The table lists mean nearest-neighbour distance, formation energy and density for 9 crystals that contain carbon, calculated with LDA in GPAW 26.7.0. The mean atomic mass is taken from the formula, not computed.

```
crystal           mean nearest-neighbour distance (Å)  formation energy (eV/atom)  mean atomic mass (u)  density (g/cm³)
Hf2CN4 (P-3m1)                                   1.70                     -1.3869                  60.7              8.5
TaNbC2 (R-3m)                                    2.20                     -0.6828                  74.5             11.5
YNbC2 (R-3m)                                     2.28                     -0.5284                  51.5              6.8
Ta4PC3 (Pm-3m)                                   2.29                     -0.3480                  98.9             13.7
Si4GeC (C222_1)                                  2.07                      0.1065                  32.8              3.4
Si2Ge2SnC (P3m1)                                 2.22                      0.2816                  55.4              5.3
Ge8Pb3C (Pm)                                     2.37                      0.3619                 101.2              7.1
GeSn6C5 (P3m1)                                   2.20                      0.7701                  70.4              6.9
SiGe5C2 (P3m1)                                   2.15                      1.0420                  51.9              4.9
```

Sorting by mean atomic mass roughly sorts by density as well, with higher densities mostly among crystals of higher mean atomic mass. Not every pair fits. Although the mean atomic mass of Ge8Pb3C is higher than that of TaNbC2 (101.2 u, 74.5 u), its density, 7.1 g/cm³, is lower than the 11.5 g/cm³ of TaNbC2. Ge8Pb3C has the heavier atoms but is still the less dense of the two, because its atoms take up more room: 23.689 Å³ per atom against 10.736 Å³ for TaNbC2. Crystals that contain germanium (5 in the table) average 5.5 g/cm³ in density, while the others average 10.1 g/cm³. The density is highest for Ta4PC3 (13.7 g/cm³) and lowest for Si4GeC (3.4 g/cm³).